Table of band gap, elastic constant C44, maximum zone-centre phonon frequency without LO shift and shear modulus, crystals of space group I-4m2

For 12 crystals of space group I-4m2, the band gap, elastic constant C44, maximum zone-centre phonon frequency without LO shift and shear modulus were calculated with PBEsol in SIESTA. The values are given below.

```
crystal	band gap (eV)	C44 (GPa)	max. phonon at Γ, no LO shift (cm⁻¹)	shear modulus (GPa)
ScTaSi2O8	3.6	111	1032.59	110.5
NiCu2Ag	0.0	86	262.72	50.1
Al3As2P	1.4	54	427.70	41.3
AlGa2Sb3	0.4	38	331.11	30.8
In3As2P	0.0	37	301.40	27.9
In5As2N3	0.0	34	465.47	26.9
In2BSb3	0.0	29	461.58	22.6
In5Sb3As2	0.0	28	206.93	22.0
SrZnAu5	0.0	27	206.83	30.2
Sn4Pb	0.0	23	180.73	18.1
Zn2Cd3TeS4	0.5	21	307.92	18.1
Mg2Cd3TeS4	0.9	17	361.60	14.2
```

The elastic constant C44 and the shear modulus tend to increase together. Against the tendency, the shear modulus of In5As2N3 is lower than that of SrZnAu5 (26.9 GPa against 30.2 GPa), although In5As2N3 has the higher elastic constant C44 (34 GPa against 27 GPa).